The following values of the electron affinity, band gap and ionisation energy refer to 7 films with (010) faces and were obtained from vdW-DF2 calculations performed with SIESTA. The structural parameters on which these values rest were obtained in an earlier relaxation with PBEsol.

\begin{tabular}{lrrrrr}
\hline
crystal & crystal structure & film & electron affinity (eV) & band gap (eV) & ionisation energy (eV) \\
\hline
GaInN2(010) & Cm & 5.0 Å & 4.987 & 0.56 & 5.544 \\
Pb2O3(010) & Cmcm & 11.1 Å & 4.176 & 1.16 & 5.340 \\
CaCdS2O8(010) & Amm2 & 6.9 Å & 4.035 & 3.80 & 7.833 \\
YTaO4(010) & P2/c & 16.3 Å & 3.698 & 4.07 & 7.767 \\
NaLiY2Se4(010) & C2/m & 6.1 Å & 3.243 & 1.14 & 4.379 \\
Ge3Sn(010) & P2\_1/m & 4.1 Å, H-capped & 3.162 & 2.45 & 5.616 \\
KIO3(010) & P2\_1/m & 6.4 Å & 2.838 & 3.83 & 6.664 \\
\hline
\end{tabular}

The ionisation energy and the band gap tend to increase together: where the ionisation energy is higher, the band gap is mostly larger too. An exception is GaInN2(010) compared with Pb2O3(010): its ionisation energy is higher, 5.544 eV against 5.340 eV, yet its band gap, 0.56 eV, is smaller than the 1.16 eV of Pb2O3(010). With almost equal ionisation energy, namely 5.544 eV for GaInN2(010) and 5.616 eV for Ge3Sn(010), the two crystals nevertheless show a clear difference in band gap: 0.56 eV and 2.45 eV. A mean band gap of 3.21 eV is found for the 4 entries that contain oxygen, compared with 1.38 eV for the rest of the table.